# Computed values for point defects in crystals that contain zinc: change in volume per atom, distance to the site's neighbours and maximum gap near the Fermi level

Using r2SCAN as implemented in VASP 6.6.1, the change in volume per atom, distance to the site's neighbours and maximum gap near the Fermi level were computed for 13 point defects in crystals that contain zinc. The table summarizes these values.

| crystal | crystal structure | defect | change in volume (%) | mean distance to neighbours (Å) | max. gap near the Fermi level (eV) |
|---|---|---|---|---|---|
| Cu2ZnSnSe4 | I-42m | Ag-doped, cell of 32 atoms | 1.63 | 2.597 | 0.3 |
| ZnCdTeSe | Pmm2 | 25% In | 2.08 | 2.813 | 0.5 |
| MgZnSe2 | R-3m | In-doped, cell of 28 atoms | 2.34 | 2.770 | 0.7 |
| ZnCd4Se5 | I-4m2 | 10% P | -1.41 | 2.520 | 1.0 |
| Zn6Te5Se | P31m | 16.7% In | 6.17 | 2.910 | 1.1 |
| Zn2TeS | P3m1 | 6.25% Al | 1.26 | 2.615 | 1.1 |
| MgZnO2 | P-6m2 | 25% N | 1.53 | 2.046 | 1.1 |
| MgZn2CdO4 | Amm2 | Ga-doped, cell of 32 atoms | -1.86 | 1.878 | 1.4 |
| MgZn4S5 | R3m | 20% P | 0.62 | 2.482 | 1.4 |
| Zn2Sn3O8 | P6_3mc | F-doped, cell of 26 atoms | 1.92 | 2.235 | 1.7 |
| Zn2BeS3 | P3m1 | 5.56% In | 1.68 | 2.548 | 2.6 |
| ZnS | wurtzite | Al-doped, cell of 36 atoms | 0.72 | 2.280 | 2.8 |
| Zn4Si3GeN8 | P-4 | Al-doped, cell of 32 atoms | 0.19 | 1.921 | 3.3 |

The values of change in volume per atom span the interval between Ga-doped MgZn2CdO4, at -1.86 %, and Zn6Te5Se with 16.7% In, at 6.17 %. The change in volume per atom and the distance to the site's neighbours tend to rise together: most crystals with a larger change in volume per atom also have a larger distance to the site's neighbours. A case that does not fit is that of MgZnO2 with 25% N and ZnCd4Se5 with 10% P. The change in volume per atom is 1.53 % for MgZnO2 with 25% N and -1.41 % for ZnCd4Se5 with 10% P, and the distance to the site's neighbours is 2.046 Å and 2.520 Å, so the crystal with the larger change in volume per atom here has the smaller distance to the site's neighbours. The same kind of departure appears when F-doped Zn2Sn3O8 is compared with Zn2TeS with 6.25% Al. At 1.92 %, the change in volume per atom of F-doped Zn2Sn3O8 is larger than that of Zn2TeS with 6.25% Al, which is 1.26 %, but the distance to the site's neighbours of F-doped Zn2Sn3O8, at 2.235 Å, is smaller than the value of 2.615 Å for Zn2TeS with 6.25% Al. Grouping the table shows a difference in change in volume per atom: a mean of 3.17 % for the 3 crystals that contain tellurium, and 0.74 % for the rest.